Listed below are 7 point defects in crystals that contain antimony together with their maximum atomic spin moment and gap between filled and empty levels, as calculated with LDA using SIESTA. Structural relaxation preceded these calculations and was performed with PBE.

\begin{tabular}{lrrrr}
\hline
crystal & crystal structure & defect & max. spin moment of an atom (μB) & gap between filled and empty levels (eV) \\
\hline
AlGaSbAs & R3m & As-on-Ga antisite, +0.8\% biaxial strain in the (0001) plane, cell of 28 atoms & 0.0 & 0.00 \\
BaSrSb4O12 & P2/m & Sb vacancy (site 2 of 2), cell of 35 atoms & 0.8 & 0.06 \\
InSb & wurtzite & In-on-Sb antisite, cell of 36 atoms & 0.0 & 0.00 \\
In4Sb3As & P-43m & In vacancy, cell of 31 atoms & 0.1 & 0.00 \\
Ag3SbS3 & R3c & Si-doped, cell of 28 atoms & 0.5 & 0.10 \\
Na3SbSe3 & P2\_13 & Se-on-Sb antisite, cell of 28 atoms & 0.3 & 0.03 \\
AlInSbP & Pmm2 & Sb vacancy, cell of 31 atoms & 0.2 & 0.00 \\
\hline
\end{tabular}

A mean maximum atomic spin moment of 0.1 μB is found for the 3 crystals that contain indium, compared with 0.4 μB for the rest. In general, a larger gap between filled and empty levels goes with a larger maximum atomic spin moment, although the trend is not strict. The comparison of Si-doped Ag3SbS3 with the Sb vacancy in BaSrSb4O12 departs from the trend: the gap between filled and empty levels is 0.10 eV for Si-doped Ag3SbS3 and 0.06 eV for the Sb vacancy in BaSrSb4O12, but the maximum atomic spin moment is 0.5 μB and 0.8 μB, so Si-doped Ag3SbS3 has the smaller value.